**Computed surface energy, mean nearest-neighbour distance and work function of films with (001) faces**

Listed here are 10 films with (001) faces together with their surface energy, mean nearest-neighbour distance and work function, each obtained from a PBEsol calculation in Quantum ESPRESSO.

<table>
<tr><th>crystal</th><th>crystal structure</th><th>film</th><th>surface energy (J/m²)</th><th>mean nearest-neighbour distance (Å)</th><th>work function (eV)</th></tr>
<tr><td>Co3Ni2(001)</td><td>C2/m</td><td>11.6 Å</td><td>3.039</td><td>2.3976</td><td>4.6</td></tr>
<tr><td>HfTi2V2N5(001)</td><td>Immm</td><td>15.0 Å</td><td>2.830</td><td>2.0336</td><td>3.0</td></tr>
<tr><td>TiSi(001)</td><td>Pnma</td><td>9.9 Å</td><td>2.705</td><td>2.4482</td><td>4.1</td></tr>
<tr><td>WP(001)</td><td>Pnma</td><td>6.2 Å</td><td>2.502</td><td>2.4394</td><td>4.9</td></tr>
<tr><td>Pd(001)</td><td>fcc</td><td>11.7 Å</td><td>1.929</td><td>2.7293</td><td>5.3</td></tr>
<tr><td>Au(001)</td><td>fcc</td><td>22.4 Å</td><td>1.212</td><td>2.8763</td><td>5.2</td></tr>
<tr><td>Ca2CuO3(001)</td><td>Immm</td><td>18.1 Å</td><td>0.869</td><td>2.0464</td><td>2.7</td></tr>
<tr><td>PdSb2(001)</td><td>Pa-3</td><td>9.7 Å</td><td>0.680</td><td>2.6297</td><td>4.3</td></tr>
<tr><td>Sr2CrO4(001)</td><td>I4/mmm</td><td>18.8 Å</td><td>0.653</td><td>2.0828</td><td>2.5</td></tr>
<tr><td>Ba2RuO4(001)</td><td>I4/mmm</td><td>6.7 Å</td><td>0.445</td><td>2.2193</td><td>2.0</td></tr>
</table>

Sorting the table by mean nearest-neighbour distance shows the work function changing in the same direction in most cases, if not in all. Not every pair follows it, however. For Ba2RuO4(001) the mean nearest-neighbour distance is 2.2193 Å and for HfTi2V2N5(001) it is 2.0336 Å, so Ba2RuO4(001) has the larger mean nearest-neighbour distance, but its work function of 2.0 eV is smaller than the 3.0 eV found for HfTi2V2N5(001).

TiSi(001) and Co3Ni2(001) likewise run against the tendency, since TiSi(001) combines the larger mean nearest-neighbour distance of the two, 2.4482 Å versus 2.3976 Å, with a work function of 4.1 eV that is smaller than the 4.6 eV found for Co3Ni2(001). Of the crystals in the table, Au(001) has the largest mean nearest-neighbour distance, at 2.8763 Å, and HfTi2V2N5(001) has the smallest, at 2.0336 Å.